Listed below are 10 crystals of space group I-42m together with their band gaps, as calculated with LDA in Quantum ESPRESSO 7.5. These calculations start from structures previously relaxed with PBEsol. Unlike the other columns, the mean atomic mass is not calculated but read off from the formula.

| crystal | band gap (eV) | mean atomic mass (u) |
|---|---|---|
| ZrHfNb2O8 | 0.0 | 48.6 |
| InCd2CuS4 | 0.2 | 66.4 |
| Zn2InCuS4 | 0.7 | 54.7 |
| CsAg2PS4 | 1.0 | 63.5 |
| RbAg2PS4 | 1.0 | 57.6 |
| KAg2PS4 | 1.1 | 51.8 |
| K2CdSiS4 | 1.3 | 43.4 |
| NaAg2PS4 | 1.4 | 49.7 |
| LiAg2PS4 | 1.5 | 47.7 |
| Li2CdSiS4 | 2.4 | 35.3 |

The band gap is largest for Li2CdSiS4 (2.4 eV) and smallest for ZrHfNb2O8 (0.0 eV). Crystals with a higher mean atomic mass mostly show a smaller band gap, even if a few do not follow this pattern.

A counterexample is provided by CsAg2PS4 and ZrHfNb2O8. With a mean atomic mass of 63.5 u, CsAg2PS4 lies above ZrHfNb2O8 at 48.6 u, but its band gap, at 1.0 eV, is larger than the 0.0 eV found for ZrHfNb2O8. With a mean atomic mass of 48.6 u for ZrHfNb2O8 and 47.7 u for LiAg2PS4, the two crystals are close in this respect, but their band gap values of 0.0 eV and 1.5 eV are clearly apart. Not every crystal considered here need be one that can be made. Some exist only on paper, and calculations of this kind cannot settle the question.